Calculations with r2SCAN+D3(BJ) in the unnamed code were carried out for 8 crystals that contain hydrogen. The resulting density and volume per atom are summarized in the table.

```
crystal         structure  density (g/cm³)  volume per atom (Å³)
ZnH2O2              P-3m1             4.17                 7.912
HgH6C2             P2_1/c             4.06                10.485
Te3H8C16       P2_12_12_1             2.66                13.504
PtH12C12N2Cl4         P-1             2.44                11.446
AsH2C8SF3             P-1             2.31                12.544
P2H2C9S2Cl2           P-1             1.98                15.165
HC2                P2_1/c             1.47                 9.447
H3C5               P2_1/c             1.45                 9.055
```

Values of the density range from 1.45 g/cm³ for H3C5 to 4.17 g/cm³ for ZnH2O2. A clear correlation between volume per atom and density is not found in the present data. In general, the density equals the mean atomic mass over the volume per atom. When these are expressed in u and Å³, multiplication by 1.6605 yields the density in g/cm³.